Calculated Young's modulus, band gap and elastic constant C12 for crystals of space group P6_3/mmc

For 6 crystals of space group P6_3/mmc, I give the Young's modulus, band gap and elastic constant C12 below. These are calculated values, obtained with PBEsol as implemented in GPAW.

```
crystal,Young's modulus (GPa),band gap (eV),C12 (GPa)
TiNb2AlC2,331.52,0.00,109.14
NaAuTe,35.84,0.00,70.66
KHgSb,37.70,0.00,32.51
Cs2Te,17.14,1.76,18.23
Cs2S,20.09,2.19,27.08
KLiS,50.80,2.82,18.62
```

Crystals with a higher elastic constant C12 mostly have a smaller band gap, though not in every case. Compare Cs2S with Cs2Te: Cs2S has the higher elastic constant C12 (27.08 GPa versus 18.23 GPa), but a band gap (2.19 eV) that is larger than that of Cs2Te (1.76 eV). Calculated with PBEsol, band gaps tend to come out smaller than measured.